# A table of change in volume per atom and distance to the site's neighbours for point defects in crystals that contain niobium

We calculated the change in volume per atom and distance to the site's neighbours for 11 point defects in crystals that contain niobium, using SevenNet-0+D3(BJ) in SevenNet, and collected the results in the table that follows.

```
crystal	crystal structure	defect	change in volume (%)	mean distance to neighbours (Å)
LiNbCl6	R-3	W-doped, cell of 32 atoms	-1.3	2.3279
HfNb3O6	R-3	Ta-doped, cell of 40 atoms	-0.5	2.0200
LiNbO2	P6_3/mmc	F-doped, cell of 32 atoms	-0.4	2.1949
Nb6AsP5	C2	5.56% Ti	-0.3	2.5145
TaNb2N3	Cm	Mo-doped, cell of 36 atoms	-0.2	2.2607
Li2TaNbO6	R3	W-doped, cell of 40 atoms	0.2	1.9629
NaLiNbSbO6	R3	Mo-doped, cell of 40 atoms	0.2	1.9864
NaLiNb2O6	R3	F-doped, cell of 40 atoms	0.3	2.2353
LiNbO3	R3c	Zr-doped, cell of 40 atoms	0.7	2.1099
NaLiTaNbO6	R3	K-doped, cell of 40 atoms	2.3	2.5939
Sc2TaNbO8	P2	Cd-doped, cell of 24 atoms	3.3	2.2696
```

As far as this table goes, the distance to the site's neighbours and the change in volume per atom have no clear connection.